# Calculated formation energy, volume per atom, minimum optical phonon frequency and density of states near the Fermi level of crystals that contain nitrogen

The 6 crystals that contain nitrogen in the following table are characterised by their formation energy, volume per atom, minimum optical phonon frequency and density of states near the Fermi level, each value being the result of a calculation with PBE in the unnamed code.

| crystal | structure | formation energy (eV/atom) | volume per atom (Å³) | min. optical phonon at Γ (cm⁻¹) | DOS within 0.2 eV of the Fermi level (states/eV per atom) |
|---|---|---|---|---|---|
| ZrTiInN | P-6m2 | −1.0511 | 16.103 | 62.93 | 0.51 |
| WMo3N4 | P-3m1 | −0.3210 | 10.127 | 88.09 | 0.38 |
| ZrWN2 | P-3m1 | −0.7461 | 11.170 | 153.33 | 0.30 |
| Sc5PN4 | R-3m | −1.7431 | 12.687 | 110.42 | 0.17 |
| GaInAs2N4 | P3m1 | 0.4644 | 14.249 | 76.78 | 0.13 |
| In5As4N | R3m | −0.0305 | 26.748 | 29.84 | 0.10 |

Comparing the volume per atom with the minimum optical phonon frequency, one finds that a larger volume per atom goes with a lower minimum optical phonon frequency in most of the table. A departure from this tendency is seen for ZrWN2 and WMo3N4. Of the two, ZrWN2 has the larger volume per atom, 11.170 Å³ compared with 10.127 Å³, whereas its minimum optical phonon frequency, 153.33 cm⁻¹, is higher than the 88.09 cm⁻¹ of WMo3N4. Grouping the crystals shows a mean volume per atom of 19.033 Å³ for the 3 that contain indium, set against 11.328 Å³ for all the others. As is usual for PBE, the volumes here are likely to be slightly larger than measured, and the densities correspondingly slightly too low.